## Table: band gaps of crystals that contain scandium

The table lists the band gaps of 8 crystals that contain scandium, calculated with PBEsol in SIESTA 5.4.2. The calculations use geometries relaxed earlier with PBE. Unlike the other columns, the mean atomic mass follows from the formula alone.

```
crystal	mean atomic mass (u)	band gap (eV)
La2ScAl3O9 (Cmmm)	36.51	2.19
Sc2TaNbO8 (Cmmm)	40.98	2.06
ScGaN2 (R3m)	35.67	2.02
Sc2GaN3 (Immm)	33.61	0.78
YScAl2N4 (Cmmm)	30.48	0.71
Sc4Se3O3 (P2/m)	46.47	0.26
ScGa3Ge2S8 (C222)	46.85	0.00
LiScCu2O4 (P4/mmm)	30.37	0.00
```

In this set, the band gap does not follow the mean atomic mass in any clear way.